## Computed Debye temperature, density of states near the Fermi level and bulk modulus for a set of crystals of three elements

The following table reports the Debye temperature, density of states near the Fermi level and bulk modulus of 13 crystals of three elements. All values were computed at the PBEsol level with VASP.

| crystal | elastic Debye temperature (K) | DOS within 0.2 eV of the Fermi level (states/eV per atom) | bulk modulus (GPa) |
|---|---|---|---|
| Al4PN3 (R3m) | 671.10 | 0.14 | 148 |
| AlAgTe2 (P3m1) | 185.31 | 0.19 | 58 |
| Y3TiN4 (Pm-3m) | 686.59 | 0.21 | 190 |
| YCuAs2 (P4/nmm) | 364.09 | 0.25 | 100 |
| TiGa3N4 (Pm-3m) | 641.42 | 0.27 | 226 |
| Al3PtRu2 (Cmmm) | 491.10 | 0.27 | 219 |
| AlGaAu (P4mm) | 223.52 | 0.28 | 95 |
| CdAg2Au (P-3m1) | 197.23 | 0.28 | 118 |
| ZrAl2Cu (P4/nmm) | 450.63 | 0.42 | 109 |
| ZrCuSn2 (P4/nmm) | 301.45 | 0.49 | 105 |
| ZrTaSi2 (P4/mmm) | 354.37 | 0.53 | 144 |
| Al4RuMo (Cmmm) | 389.38 | 0.91 | 158 |
| Co3Ni2Ru (Pmmm) | 493.16 | 1.31 | 243 |

The highest bulk modulus in the table is that of Co3Ni2Ru, at 243 GPa, whereas AlAgTe2, at 58 GPa, has the lowest. The bulk modulus tends to be higher where the Debye temperature is higher, although the trend is not strict.

One departure from the trend involves Al4PN3 and Al3PtRu2: Al4PN3 has the higher Debye temperature of the two (671.10 K versus 491.10 K) but the lower bulk modulus (148 GPa versus 219 GPa). Those 3 crystals that contain ruthenium show a mean bulk modulus of 207 GPa, whereas the others show 129 GPa.